### Computed band gaps of crystals that contain oxygen

Calculations with VASP at the r2SCAN+rVV10 level supply the band gaps of the 16 crystals that contain oxygen assembled in the table. The geometries entering these calculations stem from an earlier relaxation with PBEsol. The column of mean atomic masses derives from the formulas and not from the calculations.

```
crystal                    band gap (eV)  mean atomic mass (u)
Sr2NbRuO6 (C2/m)                    0.00                    47
BaCaNb2O6 (Amm2)                    0.00                    46
NdCrO3 (cubic perovskite)           0.00                    49
SrFeCO2 (P4/mmm)                    0.00                    37
NbMn2FeO6 (R3)                      0.00                    35
Sr2TiFeO6 (P4/mmm)                  0.00                    37
NdIrO3 (cubic perovskite)           0.00                    77
Mg2Co3O5 (Imm2)                     0.48                    31
FeSbO3 (R3c)                        0.94                    45
Nb2O5 (I4/mmm)                      1.42                    38
MnGeO3 (R-3)                        1.89                    35
BaCaTi2O6 (P4/mmm)                  2.21                    37
LuGa2InO6 (P-3m1)                   2.51                    53
CdSO4 (Pmn2_1)                      3.96                    35
SrCaHf2O6 (P4/mmm)                  4.31                    58
Hf2SiGeO8 (I-4)                     5.15                    49
```

Across the table, the band gap and the mean atomic mass appear largely unrelated. The 4 crystals that contain iron have a mean band gap of 0.23 eV, compared with 1.83 eV for the remainder.